**Calculated defect formation energy, gap between filled and empty levels, maximum shift of a host atom and outward shift of the neighbours of sulfur vacancies**

For 10 sulfur vacancies we tabulate the defect formation energy, gap between filled and empty levels, maximum shift of a host atom and outward shift of the neighbours. These are computed results, obtained with PBEsol using VASP.

```
crystal     crystal structure                                            defect  defect formation energy (eV)  gap between filled and empty levels (eV)  max. shift of a host atom (Å)  mean outward shift of neighbours (Å)
SiSn3S8                     –  S vacancy (site 2 of 3), sheet, cell of 23 atoms                         1.488                                     0.503                           0.53                                  0.09
Na3TaS4                 P-43m                       S vacancy, cell of 31 atoms                         3.707                                     1.525                           0.28                                  0.28
Cd5Te2SeS2                R3m         S vacancy (site 2 of 2), cell of 29 atoms                         2.749                                     0.466                           0.82                                 -0.15
Cd3TeSeS                 P3m1                       S vacancy, cell of 23 atoms                         2.723                                     0.326                           0.97                                 -0.22
ReTeS                   F-43m                       S vacancy, cell of 23 atoms                         3.852                                     0.000                           0.06                                 -0.02
CsLuS2               P6_3/mmc                       S vacancy, cell of 31 atoms                         4.744                                     0.000                           0.08                                  0.08
Ti2SO                    Imm2                       S vacancy, cell of 31 atoms                         3.885                                     0.015                           0.16                                 -0.08
Mg8SeS7                  P3m1         S vacancy (site 1 of 7), cell of 47 atoms                         4.179                                     2.006                           0.32                                 -0.23
ZnCd6S7                    Cm         S vacancy (site 6 of 7), cell of 27 atoms                         2.665                                     1.706                           0.64                                 -0.30
ZnS               zinc blende                       S vacancy, cell of 31 atoms                         2.117                                     2.257                           0.33                                 -0.33
```

There is a tendency, rather than a strict rule, for a larger maximum shift of a host atom to accompany a lower defect formation energy. Compare the S vacancy in Cd5Te2SeS2 with the S vacancy in ZnS. The maximum shift of a host atom is 0.82 Å for the S vacancy in Cd5Te2SeS2 and 0.33 Å for the S vacancy in ZnS, so the S vacancy in Cd5Te2SeS2 has the larger maximum shift of a host atom, but its defect formation energy is higher: 2.749 eV against 2.117 eV. Of the crystals in the table, 3 contain cadmium. Their maximum shift of a host atom averages 0.81 Å, against 0.25 Å for the others. For the maximum shift of a host atom, the extremes are the S vacancy in Cd3TeSeS (0.97 Å) and the S vacancy in ReTeS (0.06 Å), the former being the largest and the latter the smallest.